# Density and volume per atom of crystals of space group P2/m: calculated values

Using VASP and PBEsol, we determined the density and volume per atom of 10 crystals of space group P2/m. The table summarizes these results. The column for mean atomic mass followed from the composition alone and did not depend on the calculations.

\begin{tabular}{lrrr}
\hline
crystal & mean atomic mass (u) & density (g/cm³) & volume per atom (Å³) \\
\hline
HfTaNb2N4 & 75.2 & 11.665 & 10.699 \\
ZrHfCN & 73.9 & 10.195 & 12.042 \\
Al2CoCu & 44.1 & 5.865 & 12.488 \\
ScIn3Cu4O8 & 48.2 & 5.959 & 13.439 \\
ZnAu7 & 180.5 & 17.988 & 16.665 \\
MnCoSn2 & 87.8 & 8.442 & 17.274 \\
CrCoSn2 & 87.1 & 8.238 & 17.554 \\
GaAlAs2 & 61.6 & 4.372 & 23.411 \\
Li2YSbTe4 & 91.9 & 5.544 & 27.518 \\
NaSbTeSe & 87.8 & 5.152 & 28.307 \\
\hline
\end{tabular}

The calculations placed ZnAu7 at the top of the range in density, with 17.988 g/cm³, and GaAlAs2 at the bottom, with 4.372 g/cm³. Crystals with a larger volume per atom mostly showed a lower density.

The tendency did not hold for MnCoSn2 compared with Al2CoCu: with a larger volume per atom (17.274 Å³ against 12.488 Å³), MnCoSn2 had a higher density, 8.442 g/cm³ against 5.865 g/cm³. MnCoSn2 occupied more volume per atom than Al2CoCu but was nevertheless denser. The reason was the mean atomic mass, which was 87.8 u for MnCoSn2 and 44.1 u for Al2CoCu. Density being mean atomic mass over volume per atom, the heavier atoms outweighed the larger volume.